## Lead-doped crystals: calculated change in volume per atom and distance to the site's neighbours

Calculations with rVV10, carried out in the unnamed plane-wave code, provide the change in volume per atom and distance to the site's neighbours of the 10 lead-doped crystals listed below.

| crystal | crystal structure | defect | change in volume (%) | mean distance to neighbours (Å) |
|---|---|---|---|---|
| InSe | R3m | Pb-doped, cell of 28 atoms | 1.915 | 2.991 |
| GaGe2SbTe5 | P3m1 | Pb-doped, cell of 36 atoms | 0.210 | 3.223 |
| BiS2 | C2/m | Pb-doped, cell of 36 atoms | −0.081 | 2.971 |
| GeBiTe3 | P-31m | Pb-doped, cell of 30 atoms | −0.551 | 3.268 |
| HfIn2Se3 | P2_1/m | Pb-doped, cell of 24 atoms | −0.084 | 3.259 |
| Ru2Br3Cl3 | Amm2 | Pb-doped, cell of 32 atoms | 5.182 | 2.910 |
| GeBi2Te4 | R3m | Pb-doped, −1.5% biaxial strain in the (0001) plane, cell of 28 atoms | 0.020 | 3.244 |
| Sn2Sb2Te4S | P-3m1 | Pb-doped, cell of 36 atoms | −0.085 | 3.238 |
| GeBi4Te7 | P-3m1 | Pb-doped, cell of 36 atoms | −0.156 | 3.272 |
| BiSbTe3 | R3m | Pb-doped, cell of 35 atoms | −0.481 | 3.273 |

The distance to the site's neighbours ranges from 2.910 Å for Pb-doped Ru2Br3Cl3 to 3.273 Å for Pb-doped BiSbTe3. As a rule, though not without exceptions, the crystals with the larger change in volume per atom are those with the smaller distance to the site's neighbours. This does not hold for Pb-doped GaGe2SbTe5 and Pb-doped BiS2. The change in volume per atom is 0.210 % for Pb-doped GaGe2SbTe5 and −0.081 % for Pb-doped BiS2, whereas the distance to the site's neighbours is 3.223 Å for Pb-doped GaGe2SbTe5 and 2.971 Å for Pb-doped BiS2, so that the distance to the site's neighbours of Pb-doped GaGe2SbTe5 is larger. For the 6 crystals in the table that contain tellurium, the mean distance to the site's neighbours amounts to 3.253 Å. The remaining crystals average 3.033 Å.